Shear modulus, volume per atom and bulk modulus across elemental crystals

Each row is one of 7 elemental crystals. The columns give shear modulus, volume per atom and bulk modulus. Every value was calculated with BLYP, using SIESTA 5.4.2.

```json
[
  {"crystal": "Ti (fcc)", "shear modulus (GPa)": 33, "volume per atom (Å³)": 17.79, "bulk modulus (GPa)": 108},
  {"crystal": "Ru (fcc)", "shear modulus (GPa)": 153, "volume per atom (Å³)": 14.55, "bulk modulus (GPa)": 264},
  {"crystal": "Cu (hcp)", "shear modulus (GPa)": 39, "volume per atom (Å³)": 12.47, "bulk modulus (GPa)": 123},
  {"crystal": "Mg (hcp)", "shear modulus (GPa)": 18, "volume per atom (Å³)": 23.16, "bulk modulus (GPa)": 32},
  {"crystal": "Na (bcc)", "shear modulus (GPa)": 4, "volume per atom (Å³)": 36.59, "bulk modulus (GPa)": 9},
  {"crystal": "C (diamond)", "shear modulus (GPa)": 487, "volume per atom (Å³)": 5.97, "bulk modulus (GPa)": 390},
  {"crystal": "Fe (bcc)", "shear modulus (GPa)": 39, "volume per atom (Å³)": 11.90, "bulk modulus (GPa)": 171}
]
```

The largest volume per atom belongs to Na, at 36.59 Å³. The smallest belongs to C, at 5.97 Å³. The bulk modulus and the volume per atom tend to move in opposite directions. Crystals with a higher bulk modulus mostly have a smaller volume per atom. Ru goes against this trend. Its bulk modulus is higher than that of Cu, 264 GPa against 123 GPa. Yet its volume per atom is larger, 14.55 Å³ against 12.47 Å³.